**Volume per atom, density of states near the Fermi level, density and formation energy of crystals of three elements**

The table below lists volume per atom, density of states near the Fermi level, density and formation energy for 9 crystals of three elements, all calculated with PBEsol in Quantum ESPRESSO.

<table>
<tr><th>crystal</th><th>structure</th><th>volume per atom (Å³)</th><th>DOS within 0.2 eV of the Fermi level (states/eV per atom)</th><th>density (g/cm³)</th><th>formation energy (eV/atom)</th></tr>
<tr><td>LaIr2Si2</td><td>P4/nmm</td><td>17.283</td><td>0.60</td><td>11.14</td><td>−1.0465</td></tr>
<tr><td>CdFeO2</td><td>P4/mmm</td><td>11.461</td><td>0.50</td><td>7.25</td><td>−0.9394</td></tr>
<tr><td>InCuO2</td><td>P3m1</td><td>13.479</td><td>0.43</td><td>6.48</td><td>−0.8973</td></tr>
<tr><td>MgNiAs</td><td>half-Heusler</td><td>15.630</td><td>0.53</td><td>5.59</td><td>−0.4093</td></tr>
<tr><td>Nb2GeAs</td><td>P6_3/mmc</td><td>17.669</td><td>0.55</td><td>7.83</td><td>−0.4087</td></tr>
<tr><td>Al2CoAg</td><td>P4/mmm</td><td>13.589</td><td>0.36</td><td>6.74</td><td>−0.3373</td></tr>
<tr><td>Na6SiSe</td><td>P-6m2</td><td>26.180</td><td>0.27</td><td>1.94</td><td>−0.2825</td></tr>
<tr><td>MgGeAs2</td><td>R-3m</td><td>19.751</td><td>0.54</td><td>5.19</td><td>−0.1140</td></tr>
<tr><td>TiV2W</td><td>Heusler</td><td>14.311</td><td>1.68</td><td>9.68</td><td>−0.0067</td></tr>
</table>

For Na6SiSe the density of states near the Fermi level is 0.27 states/eV per atom, the lowest in the set, whereas TiV2W reaches 1.68 states/eV per atom, the highest. In general, a higher density comes with a higher density of states near the Fermi level in this table. Compare Al2CoAg with MgGeAs2: Al2CoAg has the higher density, 6.74 g/cm³ against 5.19 g/cm³, while its density of states near the Fermi level of 0.36 states/eV per atom is lower than the 0.54 states/eV per atom of MgGeAs2.